Below, Debye temperature, bulk modulus, elastic constant C11 and volume per atom for 13 crystals of space group P4/mmm that contain phosphorus. All of it was calculated in MACE at the MACE-MPA-0 level.

```
crystal,elastic Debye temperature (K),bulk modulus (GPa),C11 (GPa),volume per atom (Å³)
GaNi5P,440,177.73,243.4,11.7
Zr2Ta2PC2N,507,237.82,374.1,12.8
TiNbPC,622,210.79,367.6,12.8
GaRh5P,387,220.86,303.8,14.2
ZrTaPC,446,177.37,274.6,14.5
BaNbPO2,384,112.40,181.2,17.6
GaInP2,348,85.02,138.1,19.1
YPbPO,287,95.86,152.8,20.4
YPbPS,272,67.89,111.5,24.8
RbMg4As2P,248,23.98,66.8,25.5
YPbPSe,250,63.34,105.3,26.2
Mg4PbBi2P2,177,41.67,66.0,28.7
YPbPTe,213,54.23,87.0,28.9
```

YPbPTe has the largest volume per atom in the table, 28.9 Å³, while GaNi5P has the smallest, 11.7 Å³. A higher Debye temperature usually comes with a smaller volume per atom here, with some exceptions. Take Zr2Ta2PC2N and GaNi5P: the Debye temperature is higher for Zr2Ta2PC2N (507 K against 440 K), but the volume per atom is larger (12.8 Å³ against 11.7 Å³). Here only one element changes, down a group, and the volume per atom rises every time: YPbPO 20.4 Å³, YPbPS 24.8 Å³, YPbPSe 26.2 Å³, YPbPTe 28.9 Å³. The 5 crystals that contain lead have a mean volume per atom of 25.8 Å³. For the others it is 16.0 Å³.